# Crystals that contain tin: Fermi velocity, density of states near the Fermi level and shear modulus

The Fermi velocity, density of states near the Fermi level and shear modulus in this table come from PBEsol calculations in CP2K 2026.2 and cover 13 crystals that contain tin.

| crystal | mean Fermi velocity (×10⁵ m/s) | DOS within 0.2 eV of the Fermi level (states/eV per atom) | shear modulus (GPa) |
|---|---|---|---|
| LiCdPdSn (F-43m) | 10.3 | 0.2 | 26.1 |
| LiCdPtSn (F-43m) | 10.3 | 0.3 | 27.7 |
| LiCdAuSn (F-43m) | 10.1 | 0.3 | 8.9 |
| SrAlSn (P-6m2) | 7.0 | 0.4 | 25.2 |
| CuPd2Sn (P4/mmm) | 6.8 | 0.4 | 51.3 |
| PdSn2 (fluorite) | 9.3 | 0.4 | 21.5 |
| LiPd2Sn (Heusler) | 8.3 | 0.4 | 18.2 |
| AuSn (R-3m) | 13.3 | 0.4 | 14.8 |
| AuSn (P4/mmm) | 12.0 | 0.4 | 8.5 |
| AuSn (Cmmm) | 11.8 | 0.4 | 8.2 |
| RhSn2 (fluorite) | 7.4 | 0.5 | 27.9 |
| IrSn2 (fluorite) | 7.0 | 0.5 | 36.0 |
| AuPd2Sn (P4/mmm) | 4.3 | 0.6 | 38.0 |

Crystals with a higher Fermi velocity mostly have a lower shear modulus, though not in every case. One exception is LiCdPtSn: its Fermi velocity is higher than that of LiPd2Sn (10.3 ×10⁵ m/s against 8.3 ×10⁵ m/s), yet its shear modulus is higher (27.7 GPa against 18.2 GPa). The highest shear modulus in the table belongs to CuPd2Sn (51.3 GPa), the lowest to AuSn (Cmmm) (8.2 GPa).